# Boron vacancies in crystals that contain nitrogen: maximum shift of a host atom, outward shift of the neighbours and defect formation energy

The table lists the maximum shift of a host atom, outward shift of the neighbours and defect formation energy of 7 boron vacancies in crystals that contain nitrogen, calculated with SevenNet-l3i5 in SevenNet 0.13.0.

| crystal | crystal structure | defect | max. shift of a host atom (Å) | mean outward shift of neighbours (Å) | defect formation energy (eV) |
|---|---|---|---|---|---|
| AlGa2BN4 | Pm | B vacancy, cell of 31 atoms | 0.51 | 0.379 | 6.184 |
| Al3GaB2N6 | Cm | B vacancy (site 2 of 2), cell of 35 atoms | 0.45 | 0.336 | 5.655 |
| La4B2N5 | C2/m | B vacancy, cell of 32 atoms | 0.43 | 0.298 | 2.609 |
| AlBN2 | Cm | B vacancy (site 2 of 2), −0.5% biaxial strain in the (001) plane, cell of 31 atoms | 0.38 | 0.300 | 6.654 |
| AlBSbN | R3m | B vacancy, cell of 27 atoms | 0.34 | 0.339 | −0.461 |
| B6PN5 | R3 | B vacancy (site 4 of 4), cell of 47 atoms | 0.28 | 0.253 | 3.314 |
| BN | wurtzite | B vacancy, cell of 35 atoms | 0.13 | 0.127 | 5.429 |

In terms of outward shift of the neighbours, the B vacancy in AlGa2BN4 (0.379 Å) and the B vacancy in BN (0.127 Å) mark the two ends of the range. As a rule, though not without exception, the crystals with a larger maximum shift of a host atom also show a larger outward shift of the neighbours. The tendency does not hold for the B vacancy in La4B2N5 and the B vacancy in AlBSbN. Although the B vacancy in La4B2N5 has a larger maximum shift of a host atom (0.43 Å, against 0.34 Å for the B vacancy in AlBSbN), its outward shift of the neighbours of 0.298 Å is smaller than the 0.339 Å of the B vacancy in AlBSbN. Defect energies are stated for neutral defects, with atoms exchanged with the pure elements.